Table of films with (110) faces with mean nearest-neighbour distance, electron affinity and minimum direct gap

The table lists mean nearest-neighbour distance, electron affinity and minimum direct gap for 7 films with (110) faces. I calculated all values with PBEsol in VASP 6.6.1.

```
crystal        crystal structure    film  mean nearest-neighbour distance (Å)  electron affinity (eV)  minimum direct gap (eV)
CsBr(110)              CsCl type   9.0 Å                               3.6428                     1.3                      3.9
BaS(110)               rock salt  20.2 Å                               3.1065                     2.3                      1.6
Sc3Ga2N5(110)             I4/mmm   8.8 Å                               2.1237                     3.2                      0.7
SrMgSe2(110)              P4/mmm  11.8 Å                               2.7911                     3.4                      1.1
Pb4Se3S(110)              P4/mmm   9.1 Å                               2.9272                     3.7                      0.7
GaCuS2(110)                I-42d   5.6 Å                               2.2245                     4.6                      1.3
HgS(110)             zinc blende  12.5 Å                               2.4895                     5.1                      0.4
```

- A larger electron affinity tends to go with a smaller minimum direct gap, though not in every case.
- GaCuS2(110) and Sc3Ga2N5(110) go against this. GaCuS2(110) has the larger electron affinity (4.6 eV against 3.2 eV), yet its minimum direct gap is larger: 1.3 eV against 0.7 eV.
- CsBr(110) has the largest minimum direct gap in the table, 3.9 eV. HgS(110) has the smallest, 0.4 eV.